### Point defects in crystals that contain titanium: calculated distance to the site's neighbours, change in volume per atom and density of states near the Fermi level

This memo covers 10 point defects in crystals that contain titanium. For each one the table gives the distance to the site's neighbours, change in volume per atom and density of states near the Fermi level, calculated with HISS in the unnamed plane-wave code.

```
crystal,crystal structure,defect,mean distance to neighbours (Å),change in volume (%),DOS within 0.4 eV of the Fermi level (states/eV per atom)
Ti10Ga6C,P-31m,"Ge-doped, cell of 51 atoms",2.81,-0.17,0.56
TiPt3,P6_3/mmc,"Hf-doped, cell of 32 atoms",2.79,0.96,0.20
Ti,hcp,"La-doped, cell of 36 atoms",3.01,2.32,0.64
Ti2AlC,P6_3/mmc,"V-doped, cell of 32 atoms",2.00,-1.11,0.26
TiAl3,I4/mmm,8.33% In,2.90,2.97,0.27
TiCr2,cubic Laves,"Ta-doped, cell of 24 atoms",2.84,0.46,0.34
Ti2O3,R-3c,16.7% F,2.27,1.40,0.20
Ti2SbP,P6_3/mmc,"Sn-doped, cell of 32 atoms",2.81,0.12,0.34
Ti2AlN,P6_3/mmc,12.5% Si,2.84,-0.96,0.32
Ti2O,CdI2 type,"N-doped, cell of 27 atoms",2.09,0.10,0.22
```

The distance to the site's neighbours of Ge-doped Ti10Ga6C, 2.81 Å, is close to that of Ti2AlN with 12.5% Si, 2.84 Å. Their densities of states near the Fermi level are not close: 0.56 states/eV per atom for Ge-doped Ti10Ga6C and 0.32 states/eV per atom for Ti2AlN with 12.5% Si. Sorting the table by distance to the site's neighbours puts most crystals in a similar order by density of states near the Fermi level, so a larger distance to the site's neighbours usually means a higher density of states near the Fermi level. Not every crystal fits. Compared with Ge-doped Ti10Ga6C, TiAl3 with 8.33% In has a larger distance to the site's neighbours (2.90 Å versus 2.81 Å) but a lower density of states near the Fermi level (0.27 states/eV per atom versus 0.56 states/eV per atom). The same happens with Hf-doped TiPt3 and V-doped Ti2AlC. Although Hf-doped TiPt3 has the larger distance to the site's neighbours (2.79 Å versus 2.00 Å), its density of states near the Fermi level is lower: 0.20 states/eV per atom against 0.26 states/eV per atom for V-doped Ti2AlC.